# Films with (100) faces: ionisation energy and minimum direct gap

The table lists ionisation energy and minimum direct gap for 9 films with (100) faces. All values were calculated with PBE in GPAW.

```
crystal         crystal structure                    film  ionisation energy (eV)  minimum direct gap (eV)
Pb5SeS4(100)                 C2/m                  18.5 Å                    4.57                      0.6
SiGe(100)                    C2/m        11.9 Å, H-capped                    4.43                      0.9
SiGe2(100)                  I-4m2         6.0 Å, H-capped                    4.70                      1.5
K2S3(100)                  Cmc2_1                   7.3 Å                    4.61                      1.6
MgZnO2(100)                Pmn2_1                   8.3 Å                    5.76                      2.2
ZrTiO4(100)                  C2/m                  15.6 Å                    6.08                      2.6
Si3Ge(100)                 Pmn2_1         3.9 Å, H-capped                    5.59                      3.2
Mg2Zn2HF7(100)                  –  13 Å, H at the surface                    6.20                      3.4
BaBrCl(100)                P4/nmm                   7.4 Å                    7.09                      4.8
```

- A larger minimum direct gap mostly goes with a higher ionisation energy.
- SiGe(100) and Pb5SeS4(100) break the trend. The minimum direct gap is larger for SiGe(100) (0.9 eV) than for Pb5SeS4(100) (0.6 eV). The ionisation energy is lower for SiGe(100) (4.43 eV) than for Pb5SeS4(100) (4.57 eV).
- The minimum direct gap is largest for BaBrCl(100) (4.8 eV) and smallest for Pb5SeS4(100) (0.6 eV).